The table below lists the effective hole mass and ionisation energy of 17 sheets that contain hafnium, calculated with PBE+D3(BJ) in VASP.

```
crystal             form  hole mass (mₑ)  ionisation energy (eV)
ZrHfN2Cl2       2 layers            1.93                    6.56
Hf2SnS6         2 layers            0.44                    6.52
HfIN        single layer            0.43                    4.97
ZrHfS4          3 layers            0.27                    6.34
ZrHf2S6         2 layers            0.26                    6.33
Hf4TiS10        2 layers            0.24                    6.18
Hf3SeS5         2 layers            0.23                    6.03
Hf2SnSe3S3  single layer            0.23                    5.87
Hf2SeS3     single layer            0.22                    5.94
Hf3Se2S4        2 layers            0.21                    5.82
ZrHf3Se4S4  single layer            0.20                    5.72
ZrHfSe2S2   single layer            0.19                    5.72
ZrHf2Se4S2  single layer            0.18                    5.63
ZrHf3Se7S   single layer            0.18                    5.57
ZrHf4Se10       2 layers            0.18                    5.45
Zr3HfSe8        2 layers            0.17                    5.50
ZrHf3Se8    single layer            0.17                    5.47
```

Of the crystals in the table, ZrHfN2Cl2 has the highest ionisation energy (6.56 eV) and HfIN the lowest (4.97 eV). In most cases, a crystal with a larger effective hole mass also has a higher ionisation energy.

Comparing HfIN with Hf3Se2S4 gives a counterexample. The effective hole mass is larger for HfIN (0.43 mₑ against 0.21 mₑ), while the ionisation energy is lower (4.97 eV against 5.82 eV). The 11 crystals that contain selenium have a mean ionisation energy of 5.70 eV, the remaining ones a mean of 6.15 eV.